**Net spin moment per atom, density of states near the Fermi level and work function across a set of films with (110) faces that contain iron**

For 10 films with (110) faces that contain iron, we collect here the net spin moment per atom, density of states near the Fermi level and work function as calculated with LDA using SIESTA. The geometries were taken from an earlier relaxation carried out with PBEsol.

```
crystal         crystal structure                     film  net moment per atom (μB)  DOS within 0.2 eV of the Fermi level (states/eV per atom)  work function (eV)
NbFeCoSi(110)               F-43m                    6.2 Å                       0.0                                                       0.86               4.314
In2Fe3Rh5(110)                  –  10 Å, In at the surface                       1.3                                                       0.76               4.466
Fe3Sn(110)                  Fm-3m                    8.4 Å                       1.7                                                       0.96               4.597
AlFe(110)               CsCl type                   10.3 Å                       0.6                                                       1.00               4.623
MnFeCo2(110)                 P4mm                    5.1 Å                       2.2                                                       1.60               4.680
AlFe3(110)                  Fm-3m                    8.0 Å                       1.6                                                       0.95               4.789
Fe3Ni(110)                  Fm-3m                    7.9 Å                       2.1                                                       1.13               4.909
Fe(110)                       bcc                    5.9 Å                       2.5                                                       1.18               4.996
FeNi2(110)                   Pmmm                    8.1 Å                       1.3                                                       1.06               5.037
Fe2PdPt(110)                 Pmmm                    6.5 Å                       1.7                                                       0.88               5.139
```

The density of states near the Fermi level spans from 0.76 states/eV per atom for In2Fe3Rh5(110) up to 1.60 states/eV per atom for MnFeCo2(110). Broadly, crystals with a higher density of states near the Fermi level also tend to have a larger net spin moment per atom. AlFe(110) does not fit this tendency: its density of states near the Fermi level is higher than that of Fe2PdPt(110) (1.00 states/eV per atom against 0.88 states/eV per atom), yet its net spin moment per atom is smaller (0.6 μB against 1.7 μB).